For 8 crystals of space group P6_3/mcm, the formation energy, density and mean nearest-neighbour distance were calculated in VASP at the LDA level and are listed in the table. Unlike the other columns, the mean atomic mass needs no calculation and follows from the formula.

| crystal | mean atomic mass (u) | formation energy (eV/atom) | density (g/cm³) | mean nearest-neighbour distance (Å) |
|---|---|---|---|---|
| Y2Si3O9 | 29.0 | −3.477 | 3.72 | 1.72 |
| Ti5Si3 | 40.4 | −0.835 | 4.57 | 2.52 |
| Lu2Si3O9 | 41.3 | −3.429 | 5.46 | 1.71 |
| Zr5Si3 | 67.5 | −0.884 | 6.07 | 2.71 |
| Ta3SnS6 | 85.4 | −1.194 | 7.02 | 2.48 |
| Nb5N6 | 49.9 | −1.547 | 7.72 | 2.13 |
| Hf5Si3 | 122.1 | −0.807 | 11.50 | 2.67 |
| Hf3Ta2Ga3 | 138.3 | −0.478 | 13.16 | 2.69 |

Of all entries, Zr5Si3 reaches the largest mean nearest-neighbour distance with 2.71 Å, while Lu2Si3O9 stays at 1.71 Å, the smallest value listed. The formation energy and the mean nearest-neighbour distance tend to rise together: where the formation energy is higher, the mean nearest-neighbour distance is usually larger. Hf5Si3 goes against this tendency. Its formation energy is higher than that of Zr5Si3 (−0.807 eV/atom against −0.884 eV/atom), yet its mean nearest-neighbour distance is smaller (2.67 Å against 2.71 Å).